The values of band gap and ionisation energy in the table come from HSE03 calculations in VASP 6.6.1 on 11 films with (010) faces. Before these calculations, we relax the crystal structures with PBE.

| crystal | crystal structure | film | band gap (eV) | ionisation energy (eV) |
|---|---|---|---|---|
| Ba2Sn(010) | Pnma | 11.4 Å | 0.346 | 2.45 |
| Ba3Cd2Sb4(010) | C2/m | 4.9 Å | 0.877 | 3.48 |
| HfO2(010) | P2_1/c | 10.4 Å | 2.730 | 4.53 |
| GaIn2SbAs2(010) | Imm2 | 13.1 Å | 0.879 | 4.83 |
| Sc2GeTe3Se(010) | Imm2 | 8.8 Å | 1.028 | 4.85 |
| ZnSnAsP(010) | Cc | 12.3 Å | 0.986 | 5.30 |
| Sb4Te3Se3(010) | C2/m | 8.3 Å | 1.474 | 5.40 |
| Al2In3As4P(010) | Cm | 6.3 Å | 0.987 | 5.50 |
| ZrHfO4(010) | Pmmn | 3.6 Å | 4.965 | 7.11 |
| ZrTiO4(010) | P2_12_12 | 12.8 Å | 4.001 | 7.51 |
| TiO2(010) | Pnma | 5.7 Å | 4.657 | 8.75 |

A higher ionisation energy tends to go with a larger band gap in this set. One exception involves ZnSnAsP(010) and HfO2(010). The ionisation energy of ZnSnAsP(010) is higher (5.30 eV against 4.53 eV), but its band gap is smaller (0.986 eV against 2.730 eV). The 4 crystals that contain oxygen have a mean band gap of 4.088 eV, the others one of 0.940 eV.